## Comparing net spin moment per atom and surface energy across films with (110) faces

Below are 15 films with (110) faces. Their net spin moment per atom and surface energy come from calculations with PBE in the unnamed plane-wave code.

```
crystal         crystal structure    film  net moment per atom (μB)  surface energy (J/m²)
Fe2CoPd(110)               P4/mmm   3.9 Å                       2.0                   1.94
Co(110)                       fcc   7.5 Å                       1.7                   2.47
FeCoPd2(110)                 Pmmm   6.6 Å                       1.4                   1.58
CoAu(110)                  P4/mmm   7.8 Å                       0.9                   1.30
NaFeF3(110)                  Cmcm  12.1 Å                       0.8                   0.43
NaCr2S4(110)                 P2/m  11.9 Å                       0.7                   0.35
Cs2TlMoF6(110)              Fm-3m  10.1 Å                       0.3                   0.21
ScTaFeCo(110)                P4mm   4.3 Å                       0.2                   1.85
Cu2P2O7(110)                 C2/m   5.2 Å                       0.2                   0.32
HfVO4(110)                 I4_1md   4.7 Å                       0.2                   0.78
TiTaO4(110)                I4_1md   9.5 Å                       0.2                   0.86
Al2CoCu(110)               P4/mmm   8.2 Å                       0.1                   1.55
Al2CoNi(110)               P4/mmm   6.1 Å                       0.1                   1.78
MnFeB8(110)                  P2/m   7.5 Å                       0.0                   1.76
Al5CoNi4(110)                P4/m   4.6 Å                       0.0                   2.08
```

The surface energy of FeCoPd2(110) (1.58 J/m²) is close to that of Al2CoCu(110) (1.55 J/m²). The net spin moment per atom is not close, though. It is 1.4 μB for FeCoPd2(110) and 0.1 μB for Al2CoCu(110). We see no clear link between the surface energy and the net spin moment per atom here. 3 crystals in the table contain aluminium. Their mean net spin moment per atom is 0.1 μB. The other crystals have a mean net spin moment per atom of 0.7 μB.